**Results for crystals that contain scandium: minimum direct gaps**

For 7 crystals that contain scandium, the minimum direct gaps were calculated with PBE0 using VASP 6.6.1. The results are tabulated below. Structures used here came from an earlier relaxation with r2SCAN. The mean atomic mass was added from the formula and did not come from the calculations. Some of these crystals exist only on paper. Calculations of this kind gave no indication whether all of them can be made.

\begin{tabular}{lrrr}
\hline
crystal & structure & minimum direct gap (eV) & mean atomic mass (u) \\
\hline
Y3ScGa2N6 & C2/m & 3.1 & 45 \\
Y3Sc2In3N8 & Cm & 2.9 & 51 \\
ScAg2SbS4 & P2/m & 2.3 & 64 \\
ScAg2AsS4 & P2/m & 2.1 & 58 \\
Li3ScCl4F2 & I4/mmm & 6.8 & 25 \\
Sc2Se3 & Pnma & 1.7 & 65 \\
Sc3Al3Ga5BN12 & P31m & 4.3 & 31 \\
\hline
\end{tabular}

Of the crystals in the table, Li3ScCl4F2 had the largest minimum direct gap (6.8 eV) and Sc2Se3 the smallest minimum direct gap (1.7 eV). The table showed a tendency for the mean atomic mass to be lower in crystals whose minimum direct gap was larger. Against this tendency, the mean atomic mass of ScAg2SbS4 (64 u) was higher than that of ScAg2AsS4 (58 u), even though ScAg2SbS4 had the larger minimum direct gap (2.3 eV against 2.1 eV).